Here we report calculated layer spacing, energy above the bulk and mean nearest-neighbour distance for 14 sheets that contain antimony. All values come from PET-OMat-S+D3(BJ) calculations run in UPET.

| crystal | form | layer spacing (Å) | energy above the bulk (J/m²) | mean nearest-neighbour distance (Å) |
|---|---|---|---|---|
| MnBiSbTe4 | 2 layers | 13.39 | 0.4 | 2.9519 |
| Bi5SbTe9 | 2 layers | 10.19 | 0.4 | 3.0722 |
| Bi3SbTe6 | 2 layers | 10.16 | 0.4 | 3.0593 |
| BiSb5Te9 | 2 layers | 10.12 | 0.4 | 3.0240 |
| BiSb7Te12 | 2 layers | 10.11 | 0.4 | 3.0215 |
| Sb6Te8S | 2 layers | 10.01 | 0.4 | 2.9832 |
| BiSb3Te5Se | 3 layers | 9.91 | 0.4 | 2.9727 |
| InBi2SbTe3Se3 | 2 layers | 9.72 | 0.4 | 2.8677 |
| Sc2BiSbTe2Se4 | 2 layers | 9.67 | 0.6 | 2.7985 |
| In2Sb2Te3S3 | 2 layers | 9.49 | 0.4 | 2.7167 |
| BiSbS3 | 3 layers | 9.17 | 0.3 | 2.7328 |
| BiSbSe2I2 | 2 layers | 6.75 | 0.4 | 2.8504 |
| TiZnSb2 | 4 layers | 6.69 | 0.6 | 2.6458 |
| InSbS | 2 layers | 5.46 | 0.4 | 2.6374 |

The mean nearest-neighbour distance is largest for Bi5SbTe9 (3.0722 Å) and smallest for InSbS (2.6374 Å). Crystals with a larger layer spacing mostly show a larger mean nearest-neighbour distance too, although not every pair need follow this. Compare MnBiSbTe4 and BiSb5Te9. MnBiSbTe4 has the larger layer spacing, 13.39 Å against 10.12 Å, yet the mean nearest-neighbour distance of MnBiSbTe4, at 2.9519 Å, is smaller than the 3.0240 Å of BiSb5Te9.